For 19 point defects in crystals that contain sulfur, change in volume per atom and distance to the site's neighbours were calculated with PBEsol using the unnamed code. The results are given below.

| crystal | crystal structure | defect | change in volume (%) | mean distance to neighbours (Å) |
|---|---|---|---|---|
| PbS | rock salt | 12.5% Mg | −3.7 | 2.7672 |
| SnSb2Te2S2 | R-3m | 25% Ag | −2.4 | 2.7354 |
| InCd2AgS4 | I-42m | Ti-doped, cell of 40 atoms | −0.8 | 2.3264 |
| SnS2 | Fd-3m | 6.25% Mg | −0.4 | 2.6036 |
| PdS | P4_2/m | Cu-doped, cell of 32 atoms | −0.3 | 2.2968 |
| Nb3S4 | P6_3/m | Ti-doped, cell of 28 atoms | −0.1 | 2.6018 |
| CuSbS2 | Pnma | Si-doped, cell of 32 atoms | 0.0 | 2.4302 |
| ZnS | wurtzite | Ir-doped, cell of 36 atoms | 0.1 | 2.3243 |
| NaCrS2 | R-3m | P-doped, cell of 28 atoms | 0.1 | 2.3253 |
| TiS2 | Fd-3m | 3.12% Se | 0.2 | 2.5376 |
| Mg6TeSeS4 | P3m1 | P-doped, cell of 48 atoms | 0.3 | 2.4429 |
| ZrSiS | P4/nmm | 12.5% Ga | 0.5 | 2.6653 |
| ThSiS | I4/mmm | Al-doped, cell of 30 atoms | 0.5 | 2.9347 |
| KY2CuS4 | Cmcm | As-doped, cell of 32 atoms | 1.0 | 2.8304 |
| SiS2 | I-42d | In-doped, cell of 48 atoms | 1.1 | 2.4509 |
| AlAgS2 | P3m1 | 12.5% Se | 2.2 | 2.4782 |
| Cd4Te2SeS | Pm | Cl-doped, cell of 32 atoms | 2.3 | 2.8711 |
| Li3NbS4 | P-43m | 8.33% Ga | 3.1 | 2.5627 |
| BaNbS3 | P6_3/mmc | Bi-doped, cell of 30 atoms | 5.0 | 2.7318 |

Of all entries, Bi-doped BaNbS3 shows the largest change in volume per atom (5.0 %) and PbS with 12.5% Mg the smallest (−3.7 %). In this table, distance to the site's neighbours and change in volume per atom appear unrelated.